Computed longitudinal speed of sound, Debye temperature and elastic constant C13 for a set of crystals that contain aluminium

Calculated values (PET-MAD-S 1.6, UPET) of the longitudinal speed of sound, Debye temperature and elastic constant C13 for 9 crystals that contain aluminium follow. These results say nothing about whether all the crystals can be made, and some are purely hypothetical.

| crystal | longitudinal speed of sound (km/s) | elastic Debye temperature (K) | C13 (GPa) |
|---|---|---|---|
| Al3Mo4 (P6/mmm) | 6.9 | 549.8 | 72.57 |
| Al5As2P3 (R3m) | 6.8 | 463.1 | 36.15 |
| GaAlP2 (P-4m2) | 6.7 | 467.3 | 58.00 |
| AlB4N5 (R3m) | 13.5 | 1452.0 | 80.59 |
| Al3GaSb2As2 (P3m1) | 4.9 | 306.7 | 28.58 |
| Ti2Al3C4 (P6_3/mmc) | 9.8 | 910.9 | 65.95 |
| TiAl2Cu (P-6m2) | 6.2 | 473.6 | 72.01 |
| AlIn4Sb2P3 (R3m) | 4.3 | 252.8 | 34.05 |
| Al2Ga4As3N3 (P3m1) | 5.9 | 428.1 | 73.36 |

As a rule, a higher Debye temperature goes with a higher elastic constant C13, though not in every case. An exception: Ti2Al3C4, with Debye temperature 910.9 K, has an elastic constant C13 of 65.95 GPa, while Al2Ga4As3N3, with Debye temperature 428.1 K, has 73.36 GPa. So Ti2Al3C4 has the higher Debye temperature, but its elastic constant C13 is lower. Averaged over the 3 crystals that contain phosphorus, the elastic constant C13 is 42.73 GPa. For the remaining crystals it is 65.51 GPa.